# Mean nearest-neighbour distance, elastic constant C11 and elastic constant C33 for a set of crystals that contain aluminium

For 19 crystals that contain aluminium, we calculated the mean nearest-neighbour distance, elastic constant C11 and elastic constant C33 with PBEsol, using VASP 6.6.1, and collect the results in the following table.

| crystal | mean nearest-neighbour distance (Å) | C11 (GPa) | C33 (GPa) |
|---|---|---|---|
| ScAl2GaO6 (R3) | 1.8995 | 384.8 | 342.2 |
| MgAl2GeN4 (I-4) | 1.9086 | 254.6 | 260.4 |
| Ti3AlN4 (P3m1) | 1.9332 | 287.5 | 257.6 |
| ScAlGa2N4 (P-4m2) | 1.9548 | 329.9 | 243.1 |
| GaAlN2 (R-3m) | 2.0546 | 544.3 | 588.4 |
| AlInCu2S4 (P-3m1) | 2.2134 | 92.2 | 268.2 |
| AlB2Sb2As (P3m1) | 2.2360 | 184.5 | 209.5 |
| Al2GaInP4 (P-42m) | 2.3920 | 121.0 | 116.4 |
| Al3In2P5 (R3m) | 2.3960 | 137.2 | 149.9 |
| Al2In3P5 (I-4m2) | 2.4587 | 132.5 | 105.2 |
| Al3NiPt (P3m1) | 2.4697 | 246.6 | 309.1 |
| AlIn4P5 (I-4m2) | 2.4950 | 125.0 | 99.0 |
| AlIn2As2P (I-4m2) | 2.5114 | 115.2 | 92.3 |
| Al4CoRh2Ru (P4mm) | 2.5274 | 355.9 | 361.1 |
| Nb2Al3Ni (P6_3/mmc) | 2.5490 | 317.4 | 313.3 |
| Al4Sb3As (I-42m) | 2.5541 | 86.2 | 85.8 |
| Al3PtRhRu (P4mm) | 2.5625 | 308.0 | 378.2 |
| Al2InSb2As (P3m1) | 2.5924 | 96.5 | 102.9 |
| InAlSb2 (I-42d) | 2.7090 | 70.8 | 70.8 |

Looking down the table, one sees that the elastic constant C11 mostly follows the elastic constant C33: crystals with a higher elastic constant C33 usually have a higher elastic constant C11. The trend does not hold for AlInCu2S4 and Al3In2P5. Although AlInCu2S4 has the higher elastic constant C33 of the two (268.2 GPa against 149.9 GPa), its elastic constant C11 is lower than that of Al3In2P5 (92.2 GPa against 137.2 GPa). For the 8 crystals that contain indium, the mean elastic constant C33 comes to 125.6 GPa. The other crystals give a mean of 304.4 GPa. Calculations of this kind do not show whether all of these crystals can be made, and some of them exist only on paper.